Minimum direct gap, volume per atom, density and formation energy across a set of crystals of space group Cm

This update covers 15 crystals of space group Cm, with the minimum direct gap, volume per atom, density and formation energy of each calculated with PBEsol in VASP 6.6.1.

```
crystal       minimum direct gap (eV)  volume per atom (Å³)  density (g/cm³)  formation energy (eV/atom)
NaLi7O4                         4.270                   8.9            2.097                     −1.7576
ZrHf2Pb3O9                      2.960                  14.2            9.437                     −2.6320
Mg4TeS3                         1.853                  24.9            2.677                     −1.2283
Zn5PbSe3S3                      1.497                  22.8            5.252                     −0.6069
MgZn2CdSe4                      1.183                  24.8            4.889                     −0.7587
Y3Sc2In3N8                      1.143                  12.9            6.548                     −1.1451
Zn4Te3O                         0.917                  24.3            5.647                     −0.4823
Ca2MgCd2HgO6                    0.826                  15.1            5.731                     −1.8119
CsNa3Se6                        0.805                  27.3            4.113                     −0.6781
Li2HgSiTe3S                     0.712                  27.0            5.054                     −0.5279
B2SbAs                          0.554                  15.7            5.767                      0.2380
In2Cd3GeO8                      0.486                  13.6            6.705                     −1.3960
Mn2CuAsSe4                      0.285                  22.5            5.204                     −0.1496
Ge4TeSe2S                       0.277                  22.4            5.641                     −0.1959
Ge2SnSe3                        0.224                  23.5            5.892                     −0.2963
```

As a rough rule here, the larger the minimum direct gap, the lower the formation energy. Zn5PbSe3S3 and In2Cd3GeO8 go against this. The minimum direct gap of Zn5PbSe3S3 is larger (1.497 eV versus 0.486 eV), but its formation energy, −0.6069 eV/atom, is higher than the −1.3960 eV/atom of In2Cd3GeO8. Likewise, Mg4TeS3 has a larger minimum direct gap than Ca2MgCd2HgO6 (1.853 eV and 0.826 eV), while its formation energy is higher, with −1.2283 eV/atom for Mg4TeS3 and −1.8119 eV/atom for Ca2MgCd2HgO6. None of the other crystals reaches the formation energy of B2SbAs, which is 0.2380 eV/atom, and none goes below that of ZrHf2Pb3O9, which is −2.6320 eV/atom.